The values in the table are not measured but calculated: basal-plane thermal expansion coefficient at 300 K, volume per atom and formation energy for 9 crystals that contain molybdenum, obtained with PET-OMAD-S in UPET.

| crystal | structure | basal-plane thermal expansion coefficient at 300 K (×10⁻⁶/K) | volume per atom (Å³) | formation energy (eV/atom) |
|---|---|---|---|---|
| Al5Mo | P6_322 | 10.6 | 15.128 | -0.23 |
| MoGe2 | I4/mmm | 9.4 | 14.803 | -0.24 |
| MoP | WC type | 8.6 | 14.075 | -0.76 |
| MoSi2 | I4/mmm | 7.3 | 13.276 | -0.60 |
| NbMo3 | P4/mmm | 5.5 | 15.813 | -0.07 |
| NbMo2 | I4/mmm | 5.3 | 15.988 | -0.10 |
| W2Mo | I4/mmm | 5.2 | 15.577 | 0.00 |
| TaMo2 | I4/mmm | 5.0 | 16.010 | -0.15 |
| TaW2Mo | P4/mmm | 4.8 | 16.018 | -0.06 |

Of the crystals in the table, Al5Mo has the largest basal-plane thermal expansion coefficient at 300 K, 10.6 ×10⁻⁶/K, and TaW2Mo the smallest, 4.8 ×10⁻⁶/K. On the whole, the basal-plane thermal expansion coefficient at 300 K decreases as the volume per atom increases. Not every pair follows this. Although Al5Mo has a larger volume per atom than MoSi2 (15.128 Å³ against 13.276 Å³), its basal-plane thermal expansion coefficient at 300 K is larger (10.6 ×10⁻⁶/K against 7.3 ×10⁻⁶/K).